**Calculated minimum optical phonon frequency and elastic constant C44 for crystals that contain gold**

The table lists the minimum optical phonon frequency and elastic constant C44 of 10 crystals that contain gold. I calculated all values with r2SCAN in GPAW 26.7.0.

```
crystal	structure	min. optical phonon at Γ (cm⁻¹)	C44 (GPa)
AlGaAu	half-Heusler	162.2	43
LuAuSn	half-Heusler	131.6	56
LiCdAuSn	F-43m	84.0	29
CuAu3	Cu3Au type	80.2	41
NbAu3Te3Se	R3m	34.7	19
AlCd2AuTe4	I-42m	23.5	23
AlAuTe2	I-42d	20.0	28
NaAuTe	P6_3/mmc	19.4	6
GaAuHg2Te4	I-4	18.6	24
NaAu3Se2	P-3m1	-43.9	9
```

- In this set, AlGaAu has the highest minimum optical phonon frequency and NaAu3Se2 the lowest minimum optical phonon frequency, with values of 162.2 cm⁻¹ and -43.9 cm⁻¹.
- Crystals with a higher elastic constant C44 mostly have a higher minimum optical phonon frequency as well.
- AlAuTe2 does not follow this: its elastic constant C44 is higher than that of NbAu3Te3Se (28 GPa against 19 GPa), yet its minimum optical phonon frequency is lower (20.0 cm⁻¹ against 34.7 cm⁻¹).
- Crystals that contain tellurium (5 of them) average 23.2 cm⁻¹ in minimum optical phonon frequency, while the others average 82.8 cm⁻¹.

Any negative frequency in this table is an imaginary frequency. Its presence means that the structure is not stable in its current form.